## Results for crystals that contain niobium: mean nearest-neighbour distance and minimum direct gap

For 7 crystals that contain niobium, mean nearest-neighbour distance and minimum direct gap were calculated with r2SCAN in GPAW 26.7.0. The table sums up what came out. The mean atomic mass column is worked out from the formula and is not an output of the calculations.

| crystal | structure | mean nearest-neighbour distance (Å) | mean atomic mass (u) | minimum direct gap (eV) |
|---|---|---|---|---|
| NbCoSn | half-Heusler | 2.5679 | 90.2 | 1.547 |
| Na3NbS4 | I-43m | 2.5243 | 36.3 | 2.134 |
| CsNbO3 | cubic perovskite | 2.2287 | 54.8 | 1.718 |
| Rb2TaNbO6 | Fm-3m | 2.1836 | 54.1 | 2.156 |
| BaNaTiNbO6 | F-43m | 2.1479 | 39.7 | 2.076 |
| Y3NbO7 | Cmmm | 2.0867 | 42.9 | 3.304 |
| Ba3Nb2O8 | R-3m | 2.0249 | 55.8 | 5.398 |

The minimum direct gap is largest for Ba3Nb2O8, at 5.398 eV, and smallest for NbCoSn, at 1.547 eV. In most cases a larger minimum direct gap goes along with a smaller mean nearest-neighbour distance. Na3NbS4 goes against this: its minimum direct gap is larger than that of CsNbO3 (2.134 eV against 1.718 eV), yet its mean nearest-neighbour distance is larger (2.5243 Å against 2.2287 Å).